Volume per atom and band gap of crystals that contain caesium

For 8 crystals that contain caesium I calculated the volume per atom and band gap with PBEsol in VASP. The results are in the table that follows. These calculations do not show whether all of these crystals can be made. Some of them exist only on paper.

| crystal | volume per atom (Å³) | band gap (eV) |
|---|---|---|
| Cs4Au7Sn2 (R-3m) | 30.59 | 0.00 |
| CsCuBr3 (P6_3/mmc) | 28.74 | 0.00 |
| Cs2GeCS (P-6m2) | 26.29 | 0.00 |
| CsRb3Na2O6 (Pmm2) | 20.17 | 1.02 |
| Cs3As5O9 (P31m) | 22.18 | 3.05 |
| Cs2Y2Hg2Se3S3 (Cm) | 29.43 | 1.56 |
| Cs2SnBr3Cl3 (R-3m) | 33.18 | 1.70 |
| Cs2CdPbI6 (Fm-3m) | 44.61 | 1.01 |

- I see no clear relation between band gap and volume per atom in this table.
- No crystal in the table exceeds Cs2CdPbI6 in volume per atom (44.61 Å³), and none falls below CsRb3Na2O6 (20.17 Å³).
- I compared CsRb3Na2O6 and Cs2CdPbI6: the band gap is 1.02 eV for CsRb3Na2O6 and 1.01 eV for Cs2CdPbI6, nearly equal, while the volume per atom is 20.17 Å³ for CsRb3Na2O6 and 44.61 Å³ for Cs2CdPbI6.